# Computed mean nearest-neighbour distance, density, lattice parameter c and band gap across crystals of space group C2/m that contain chlorine

Using r2SCAN+rVV10 in VASP, the mean nearest-neighbour distance, density, lattice parameter c and band gap were calculated for 6 crystals of space group C2/m that contain chlorine, and the results are tabulated below.

```
crystal      mean nearest-neighbour distance (Å)  density (g/cm³)   c (Å)  band gap (eV)
Hg3Bi2S2Cl8                               2.5905             5.71  9.2738            3.4
Mg3Bi2S2Cl8                               2.5814             3.83  8.8075            2.2
FeCl2                                     2.4536             3.33  6.1851            0.5
Zn3Bi2S2Cl8                               2.5388             4.51  8.9764            3.0
PdCl2                                     2.3152             4.30  6.4595            0.8
Cd3Bi2S2Cl8                               2.6040             4.71  9.0727            3.0
```

The largest mean nearest-neighbour distance belongs to Cd3Bi2S2Cl8 and the smallest mean nearest-neighbour distance to PdCl2. On the whole, the lattice parameter c rises with the mean nearest-neighbour distance. Compare Mg3Bi2S2Cl8 with Zn3Bi2S2Cl8: the mean nearest-neighbour distance is 2.5814 Å against 2.5388 Å, so larger for Mg3Bi2S2Cl8, while the lattice parameter c of Mg3Bi2S2Cl8 is smaller, 8.8075 Å against 8.9764 Å. With one element replaced by the next one down its group each time, the mean nearest-neighbour distance changes direction along the way: Zn3Bi2S2Cl8 2.5388 Å, Cd3Bi2S2Cl8 2.6040 Å, Hg3Bi2S2Cl8 2.5905 Å. Such calculations cannot confirm that all of these crystals can be made. Some have so far existed only on paper.